We start with 7 crystals of space group Cmmm that contain oxygen. Their transverse speed of sound, volume per atom and effective hole mass were calculated with PBE in VASP, and the table shows the results. The column with the mean atomic mass follows from the formula alone, not from the calculations.

```
crystal    mean atomic mass (u)  transverse speed of sound (km/s)  volume per atom (Å³)  hole mass (mₑ)
ZrSiO4                       31                              5.02                  10.5            1.75
ScNbO4                       34                              4.42                  12.1            2.19
HfSiO4                       45                              4.27                  10.4            1.73
TiSiO4                       23                              5.91                   9.4            1.89
Y4TeSeO4                     63                              2.47                  18.7            0.56
SrCaHf2O6                    58                              3.72                  13.6            1.26
SiTeO4                       37                              3.99                  11.2            0.50
```

At one end of the range is TiSiO4, whose transverse speed of sound is highest in the table at 5.91 km/s, and at the other end is Y4TeSeO4, whose transverse speed of sound is lowest, at 2.47 km/s. As a rule, though not without exceptions, the crystals whose mean atomic mass is higher have a lower transverse speed of sound. Look at HfSiO4 and SiTeO4 to see that the rule is not strict: HfSiO4 has a higher mean atomic mass (45 u against 37 u), but a higher transverse speed of sound (4.27 km/s against 3.99 km/s). It helps to split the table in two. Of the crystals, 4 contain silicon, and their mean transverse speed of sound is 4.80 km/s, whereas the other crystals have a mean of 3.54 km/s. For TiSiO4 5.91 km/s, ZrSiO4 5.02 km/s, HfSiO4 4.27 km/s, where one element is replaced by the next one down the same group, the transverse speed of sound goes down at each step.